**Table of formation energy and volume per atom for crystals of space group P6_3/mmc that contain fluorine**

None of the numbers below were measured. The formation energy and volume per atom of these 11 crystals of space group P6_3/mmc that contain fluorine were calculated with PBE+U in VASP. The average atomic mass comes from the chemical formula rather than from the calculations.

| crystal | mean atomic mass (u) | formation energy (eV/atom) | volume per atom (Å³) |
|---|---|---|---|
| Cs2KCr2F9 | 41.42 | -3.102 | 18.57 |
| Cs3MgFe2F9 | 47.05 | -3.003 | 16.55 |
| Cs2RbFe2F9 | 45.28 | -2.898 | 18.97 |
| Cs3Zn2FeF9 | 50.42 | -2.782 | 16.71 |
| CsRb2Fe3F9 | 42.82 | -2.776 | 16.27 |
| CsFeF3 | 49.15 | -2.766 | 17.01 |
| Rb3Fe2NiF9 | 39.85 | -2.733 | 15.39 |
| K3ZnNi2F9 | 31.40 | -2.712 | 14.21 |
| Rb3FeNi2F9 | 40.04 | -2.699 | 15.13 |
| Cs3FeNi2F9 | 49.53 | -2.672 | 16.29 |
| RbNa2Ni3F9 | 31.90 | -2.569 | 13.57 |

Cs2RbFe2F9 has the largest volume per atom in the table, at 18.97 Å³, and RbNa2Ni3F9 the smallest, at 13.57 Å³. Crystals with a larger volume per atom tend to have a lower formation energy, though not in every case. The trend does not hold for CsFeF3 and Cs3MgFe2F9. With 17.01 Å³ against 16.55 Å³, CsFeF3 is the one whose volume per atom is larger, but its formation energy is higher (-2.766 eV/atom against -3.003 eV/atom). On average, the volume per atom is 17.20 Å³ for the 7 crystals that contain caesium and 14.58 Å³ for the others.